## A survey of films that contain antimony by calculated mean nearest-neighbour distance and maximum atomic spin moment

Calculations with LDA in VASP supply the mean nearest-neighbour distance and maximum atomic spin moment of the 7 films that contain antimony gathered in the following table.

```
crystal         crystal structure                    film  mean nearest-neighbour distance (Å)  max. spin moment of an atom (μB)
MnNi2Sb(110)              Heusler                   6.2 Å                                 2.49                             3.499
MnSiSb2(11-20)               P3m1                   4.0 Å                                 2.63                             3.353
CrSb(10-10)             NiAs type                  10.1 Å                                 2.64                             2.648
GdLu2Sb3(001)                   –  9 Å, Lu at the surface                                 2.98                             6.773
GdY2Sb3(001)                    –   9 Å, Y at the surface                                 3.01                             6.778
GdSb(001)               rock salt                   9.2 Å                                 3.02                             6.782
La2GdSb3(001)                   –  9 Å, La at the surface                                 3.06                             6.778
```

Of the crystals listed, GdSb(001) has the largest maximum atomic spin moment, 6.782 μB, and CrSb(10-10) the smallest, 2.648 μB. As a rule, the maximum atomic spin moment tends to be larger where the mean nearest-neighbour distance is larger. Against this tendency, CrSb(10-10) has a larger mean nearest-neighbour distance than MnNi2Sb(110) (2.64 Å against 2.49 Å) but a smaller maximum atomic spin moment (2.648 μB against 3.499 μB). Among the 4 crystals that contain gadolinium, the mean maximum atomic spin moment is 6.778 μB, compared with 3.167 μB for the remaining ones.